The density of states near the Fermi level and defect formation energy of 10 point defects in crystals that contain silicon are given below. These values come from calculations with r2SCAN in VASP.

```
crystal	crystal structure	defect	DOS within 0.4 eV of the Fermi level (states/eV per atom)	defect formation energy (eV)
Pt8Si5Ge3	Pm	Ge-on-Si antisite (site 2 of 4), cell of 32 atoms	0.253	0.404
WSiC2	R3m	C-on-W antisite, cell of 28 atoms	0.352	2.014
Si3Ge3C2	P3m1	Si-on-Ge antisite (next to 1 Ge and 3 Si), cell of 32 atoms	0.105	-0.232
Si8Ge5Sn	R3m	H interstitial, cell of 43 atoms	0.070	1.426
SiGe5Sn2	R3m	Ge-on-Sn antisite (next to 4 Ge), cell of 32 atoms	0.058	-0.132
Sc5Si3	P6_3/mcm	Sc vacancy (15-fold site), cell of 31 atoms	0.653	2.207
Ti8Si7Ge	Pmmm	Si vacancy (site 2 of 5), cell of 31 atoms	0.614	1.759
WSiGe	Cm	W vacancy (next to 8 Ge and 2 Si), cell of 35 atoms	0.168	1.778
HfTi7Si8	Pm	Si vacancy (site 7 of 8), cell of 31 atoms	0.493	2.715
Si2Ge3Sn	P3m1	Si-on-Ge antisite (next to 3 Si and 1 Sn), cell of 24 atoms	0.058	0.117
```

The mean density of states near the Fermi level depends on the group. It is 0.062 states/eV per atom for the 3 crystals that contain tin. It is 0.377 states/eV per atom for those that do not. Compare any two crystals in the table. In most cases, the one with the higher density of states near the Fermi level also has the higher defect formation energy. An exception to the trend: the Si-on-Ge antisite in Si3Ge3C2 has a higher density of states near the Fermi level than the Si-on-Ge antisite in Si2Ge3Sn (0.105 states/eV per atom against 0.058 states/eV per atom), but a lower defect formation energy (-0.232 eV against 0.117 eV).